For 16 crystals of two elements, the density and volume per atom were calculated with SevenNet-0+D3(BJ) in SevenNet 0.13.0, and the results are collected in the table.

\begin{tabular}{lrrr}
\hline
crystal & structure & density (g/cm³) & volume per atom (Å³) \\
\hline
TiO2 & fluorite & 4.81 & 9.2 \\
TiO2 & P4\_2/nmc & 4.54 & 9.7 \\
SiC & zinc blende & 3.24 & 10.3 \\
ZrO2 & fluorite & 6.10 & 11.2 \\
SiO2 & P6\_222 & 2.40 & 13.8 \\
Ta2O5 & Cmmm & 7.48 & 14.0 \\
Nb2O5 & Cmmm & 4.42 & 14.3 \\
Nb2O5 & Pmmn & 4.35 & 14.5 \\
TiS3 & P2\_1/m & 3.42 & 17.5 \\
CuBr & zinc blende & 5.38 & 22.1 \\
SiS2 & Ibam & 2.15 & 23.7 \\
InP & wurtzite & 4.76 & 25.4 \\
CS2 & Pnma & 1.47 & 28.6 \\
HgSe & wurtzite & 7.84 & 29.6 \\
RbCl & CsCl type & 3.31 & 30.3 \\
CdI2 & R-3m & 5.69 & 35.6 \\
\hline
\end{tabular}

Knowing the density of a crystal in this table says little about its volume per atom. To obtain the density, the mean atomic mass is divided by the volume per atom. For masses in u and volumes in Å³, the result is multiplied by 1.6605 to express it in g/cm³.